**How crystals of space group Imma compare in net spin moment per atom and formation energy**

For 7 crystals of space group Imma, we calculated the net spin moment per atom and formation energy. The calculations used PBE+U and were carried out in VASP. The mean atomic mass comes from the formula alone, not from the calculations.

| crystal | mean atomic mass (u) | net moment per atom (μB) | formation energy (eV/atom) |
|---|---|---|---|
| Li2MnCrF7 | 23.1 | 0.73 | -3.01 |
| KMnCoF6 | 29.7 | 0.78 | -2.73 |
| MnCrFeO4 | 32.4 | 0.43 | -2.08 |
| LiMnRhO4 | 32.7 | 0.43 | -1.80 |
| CsNaCrF6 | 35.8 | 0.00 | -2.88 |
| MnTlNiO4 | 54.6 | 0.28 | -1.46 |
| GaCoAu2F7 | 59.6 | 0.27 | -1.84 |

There is a clear tendency here. The net spin moment per atom is usually smaller when the mean atomic mass is higher. KMnCoF6 and Li2MnCrF7 break the pattern. The mean atomic mass of KMnCoF6, 29.7 u, is higher than the 23.1 u of Li2MnCrF7. Even so, its net spin moment per atom is larger: 0.78 μB against 0.73 μB. The net spin moment per atom spans a range from 0.00 μB for CsNaCrF6 to 0.78 μB for KMnCoF6.